## Crystals that contain indium, with effective electron mass and band gap

Each of the 11 crystals that contain indium in this table has its effective electron mass and band gap given, calculated with rev-vdW-DF2 in VASP 6.6.1.

```json
[
  {"crystal": "InBN2 (Pmma)", "electron mass (mₑ)": 0.20, "band gap (eV)": 0.30},
  {"crystal": "In4TeSeS2 (Cm)", "electron mass (mₑ)": 0.09, "band gap (eV)": 0.36},
  {"crystal": "Ga3InSe4 (P3m1)", "electron mass (mₑ)": 0.08, "band gap (eV)": 0.41},
  {"crystal": "MgIn2S4 (P6_3mc)", "electron mass (mₑ)": 0.15, "band gap (eV)": 0.49},
  {"crystal": "In5BiSe9 (Cm)", "electron mass (mₑ)": 0.33, "band gap (eV)": 0.58},
  {"crystal": "InSe (C2/m)", "electron mass (mₑ)": 0.21, "band gap (eV)": 0.60},
  {"crystal": "InGe2SbS5 (P3m1)", "electron mass (mₑ)": 0.43, "band gap (eV)": 0.70},
  {"crystal": "InSbSe (Pm)", "electron mass (mₑ)": 0.49, "band gap (eV)": 0.71},
  {"crystal": "Ga2InBN4 (P3m1)", "electron mass (mₑ)": 0.17, "band gap (eV)": 0.94},
  {"crystal": "InBr (Cmcm)", "electron mass (mₑ)": 0.22, "band gap (eV)": 1.12},
  {"crystal": "MgIn2H8 (P-3m1)", "electron mass (mₑ)": 0.59, "band gap (eV)": 2.98}
]
```

Crystals with a larger effective electron mass mostly have a larger band gap too. Compare In5BiSe9 and Ga2InBN4. The effective electron mass of In5BiSe9 is larger, 0.33 mₑ against 0.17 mₑ, but its band gap is smaller: 0.58 eV against 0.94 eV. The effective electron mass ranges from 0.08 mₑ for Ga3InSe4 up to 0.59 mₑ for MgIn2H8.